The table lists 6 films with (101) faces that contain oxygen together with their surface energy, density of states near the Fermi level and work function. All values were calculated with PBEsol in Quantum ESPRESSO.

\begin{tabular}{lrrrrr}
\hline
crystal & crystal structure & film & surface energy (J/m²) & DOS within 0.2 eV of the Fermi level (states/eV per atom) & work function (eV) \\
\hline
FeO(101) & P4\_2/mmc & 9.7 Å & 0.60 & 0.754 & 4.980 \\
CuO(101) & P4\_2/mmc & 12.6 Å & 0.74 & 0.590 & 5.438 \\
HfWO4(101) & P4/mmm & 11.4 Å & 1.05 & 0.585 & 3.832 \\
HfTaO4(101) & P4/mmm & 11.5 Å & 1.02 & 0.550 & 3.225 \\
AgO(101) & P4\_2/mmc & 5.6 Å & 0.49 & 0.428 & 5.672 \\
La2BiO2(101) & I4/mmm & 7.7 Å & 0.83 & 0.336 & 2.165 \\
\hline
\end{tabular}

Look at the column for the work function. Its largest entry, 5.672 eV, is that of AgO(101). Its smallest entry, 2.165 eV, is that of La2BiO2(101). The work function and the surface energy are roughly opposed here. A larger work function generally comes with a lower surface energy. An example against the trend is HfWO4(101) compared with La2BiO2(101). With 3.832 eV against 2.165 eV, HfWO4(101) has the larger work function. Its surface energy, however, is higher: 1.05 J/m² against 0.83 J/m².